# Results for point defects in crystals that contain zinc: density of states near the Fermi level, distance to the site's neighbours and change in volume per atom

We calculated density of states near the Fermi level, distance to the site's neighbours and change in volume per atom for 8 point defects in crystals that contain zinc. The runs used PBEsol in the unnamed plane-wave code. Results are in the table.

| crystal | crystal structure | defect | DOS within 0.4 eV of the Fermi level (states/eV per atom) | mean distance to neighbours (Å) | change in volume (%) |
|---|---|---|---|---|---|
| Mg6ZnCrO8 | P4/mmm | N-doped, cell of 32 atoms | 0.04 | 2.06 | −0.585 |
| Ba3Zn2Au2P4 | P-3m1 | Cu-doped, cell of 44 atoms | 0.13 | 2.50 | −0.483 |
| ZnSiSb2 | R3m | Al-doped, cell of 52 atoms | 0.22 | 2.70 | 0.192 |
| Zn5Au | P-62m | 20% Al | 0.19 | 2.76 | 3.054 |
| ZnAgPt2 | Pmmm | In-doped, +1% biaxial strain in the (100) plane, cell of 32 atoms | 0.34 | 2.82 | 0.514 |
| Zn3Al2Pt3 | Pm | Sn-doped, cell of 32 atoms | 0.29 | 2.83 | 2.030 |
| HfZn2 | cubic Laves | W-doped, cell of 24 atoms | 0.86 | 2.97 | −2.071 |
| BaMg2Zn2Si3 | P-4m2 | Y-doped, cell of 32 atoms | 0.21 | 3.33 | −2.459 |

The distance to the site's neighbours of Y-doped BaMg2Zn2Si3 is the largest in the set (3.33 Å). The distance to the site's neighbours of N-doped Mg6ZnCrO8 is the smallest (2.06 Å). The trend is positive. Crystals whose distance to the site's neighbours is larger usually show a higher density of states near the Fermi level. An exception: Y-doped BaMg2Zn2Si3 has a larger distance to the site's neighbours than In-doped ZnAgPt2 (3.33 Å, 2.82 Å), but a lower density of states near the Fermi level (0.21 states/eV per atom, 0.34 states/eV per atom).